Calculated lattice parameter a and formation energy of crystals of space group P321 that contain fluorine

The table below lists the lattice parameter a and formation energy of 16 crystals of space group P321 that contain fluorine, calculated with PBE+U in VASP. Note that the mean atomic mass column comes from the chemical formula, not from the calculations.

```
crystal      a (Å)  formation energy (eV/atom)  mean atomic mass (u)
LiMnAlF6      8.61                      -3.454                    23
LiMgCrF6      8.65                      -3.369                    22
LiAlNiF6      8.45                      -3.230                    23
LiMnGaF6      8.79                      -3.039                    27
LiMnInF6      9.17                      -2.963                    32
LiMn2F6       8.84                      -2.948                    26
LiGaFeF6      8.74                      -2.905                    27
LiMnBiF6      9.57                      -2.885                    43
NaMnPbF6      9.88                      -2.787                    44
LiMnCoF6      8.75                      -2.728                    26
MgFeAgF6      9.18                      -2.698                    34
KFeCoF6       9.22                      -2.666                    30
LiMn6Ag2F18   9.26                      -2.616                    33
NaCdCoF6      9.37                      -2.488                    34
NaFeCuF6      9.07                      -2.465                    28
ZnFeAgF6      9.26                      -2.288                    38
```

At the upper end of the lattice parameter a values is NaMnPbF6 with 9.88 Å. At the lower end is LiAlNiF6 with 8.45 Å. As a rule, though not without exceptions, a higher mean atomic mass goes together with a larger lattice parameter a in this table. An exception is LiGaFeF6: its mean atomic mass (27 u) is higher than that of LiMn2F6 (26 u), yet its lattice parameter a (8.74 Å) is smaller than that of LiMn2F6 (8.84 Å). For the 3 crystals that contain sodium, the lattice parameter a averages 9.44 Å. The remaining crystals average 8.96 Å. For LiMnAlF6 8.61 Å, LiMnGaF6 8.79 Å, LiMnInF6 9.17 Å, with one element exchanged down the periodic table, the lattice parameter a increases monotonically.

Calculations of this kind do not establish whether all of these crystals can actually be made, and some of them exist only on paper.